The table lists the shear modulus, maximum zone-centre phonon frequency without LO shift, lattice parameter b and Debye temperature of 9 crystals of space group Immm that contain selenium, calculated with PET-OMAD-S in UPET.

| crystal | shear modulus (GPa) | max. phonon at Γ, no LO shift (cm⁻¹) | b (Å) | elastic Debye temperature (K) |
|---|---|---|---|---|
| Mg5Se4S | 43.51 | 302.5 | 5.3981 | 404 |
| Ca5Se4S | 33.84 | 262.4 | 5.8238 | 343 |
| MgPb2TeSe2 | 26.03 | 176.7 | 6.0356 | 207 |
| Pb5SeS4 | 24.39 | 206.0 | 5.9491 | 197 |
| Pb3SeS2 | 24.03 | 191.5 | 5.9777 | 194 |
| Ba3Se2S | 21.50 | 172.4 | 6.4955 | 214 |
| Ba5Se4S | 21.09 | 188.2 | 6.5225 | 210 |
| CdPb2TeSe2 | 20.61 | 132.6 | 6.0454 | 176 |
| GaIn3Te3Se | 19.15 | 139.2 | 6.0757 | 187 |

Ba5Se4S has the largest lattice parameter b, 6.5225 Å, while Mg5Se4S has the smallest, 5.3981 Å. The lattice parameter b and the shear modulus tend to move in opposite directions: a larger lattice parameter b usually goes with a lower shear modulus. Compare Ba3Se2S and CdPb2TeSe2: the lattice parameter b is 6.4955 Å for Ba3Se2S and 6.0454 Å for CdPb2TeSe2, while the shear modulus is 21.50 GPa and 20.61 GPa. So the crystal with the larger lattice parameter b here has the higher shear modulus.